### Crystals of two elements: density of states near the Fermi level and volume per atom

This brief covers 12 crystals of two elements. The density of states near the Fermi level and volume per atom in the table come from my revPBE calculations in the unnamed plane-wave code. The mean atomic mass is not a calculated result. It follows directly from the formula.

```
crystal   structure  DOS within 0.2 eV of the Fermi level (states/eV per atom)  mean atomic mass (u)  volume per atom (Å³)
ZnPb3         Fm-3m                                                       0.50                   172                29.576
ZnPb3      P6_3/mmc                                                       0.50                   172                29.434
NbAu7         Im-3m                                                       1.49                   184                18.371
TiW2           Cmmm                                                       0.99                   139                16.294
HfIr3    Cu3Au type                                                       0.73                   189                15.781
ScIr3    Cu3Au type                                                       1.07                   155                15.502
RuSi2      fluorite                                                       0.78                    52                15.405
MoP         WC type                                                       0.41                    63                14.671
CoSi2      fluorite                                                       0.36                    38                12.989
NiRu         P4/mmm                                                       1.43                    80                12.569
NbO2         rutile                                                       0.54                    42                12.140
WO2          rutile                                                       0.31                    72                11.373
```

Crystals with a larger volume per atom mostly have a higher mean atomic mass as well, though not in every case. RuSi2 and NiRu do not fit the tendency. With 15.405 Å³ against 12.569 Å³, RuSi2 has the larger volume per atom, while its mean atomic mass of 52 u is lower than the 80 u of NiRu.